All the values in the table below come from calculations, not measurements: PBE in VASP 6.6.1 was used to work out the Young's modulus and elastic constant C13 of 9 crystals of four elements.

```
crystal             Young's modulus (GPa)  C13 (GPa)
Zr2HfSnO8 (P-42m)                  124.32      167.0
Li3LaBiP (P3m1)                     72.58       21.1
Y2ScAlN4 (R-3m)                    259.00       85.4
YAl2InN4 (P3m1)                    122.74       92.4
CsK3I2Br2 (I4/mmm)                  14.06        4.0
InBSbP (P3m1)                      111.34       24.7
SrHfSb2Te2 (P4mm)                   68.89       23.7
AlGaIn2N4 (P-42m)                  192.51      119.7
Ba2ZrTiO6 (P4/mmm)                 242.48       87.9
```

- Broadly speaking, where the elastic constant C13 is higher, the Young's modulus is higher as well.
- Not every pair follows this. The Young's modulus of Zr2HfSnO8 (124.32 GPa) is lower than that of Y2ScAlN4 (259.00 GPa), even though Zr2HfSnO8 has a higher elastic constant C13, 167.0 GPa against 85.4 GPa.
- Among the crystals in the table, 3 contain aluminium. Their mean Young's modulus is 191.42 GPa, whereas the mean for the others is 105.61 GPa.

Bear in mind that these calculations cannot show whether every one of these crystals can be made. Some of them exist only on paper.